For 9 point defects in crystals that contain barium I calculated the change in volume per atom and maximum gap near the Fermi level with PBEsol, using the unnamed code. The results are in the table.

```
crystal    crystal structure                      defect  change in volume (%)  max. gap near the Fermi level (eV)
BaO                NiAs type                    4.17% Br                 3.029                                2.44
BaMg2P2O8                R-3                    12.5% As                 0.968                                4.82
BaCaTi2O6               Amm2  Pb-doped, cell of 40 atoms                -0.377                                2.22
Ba2LaTaO6                R-3   W-doped, cell of 40 atoms                -0.389                                3.11
BaSnO3      cubic perovskite  Ga-doped, cell of 40 atoms                -0.929                                1.00
BaTiO3                   R3m  Lu-doped, cell of 45 atoms                -1.229                                2.17
BaCaW2O8                 I-4   Y-doped, cell of 48 atoms                -1.230                                3.73
Ba2In2O5                Ima2  Si-doped, cell of 36 atoms                -2.876                                0.69
Ba2LaSbO6                R-3  Zn-doped, cell of 40 atoms                -3.174                                3.18
```

Of all entries, BaMg2P2O8 with 12.5% As comes out with the largest maximum gap near the Fermi level (4.82 eV). The smallest maximum gap near the Fermi level is that of Si-doped Ba2In2O5, at 0.69 eV. There is no clear tendency linking maximum gap near the Fermi level and change in volume per atom among these entries.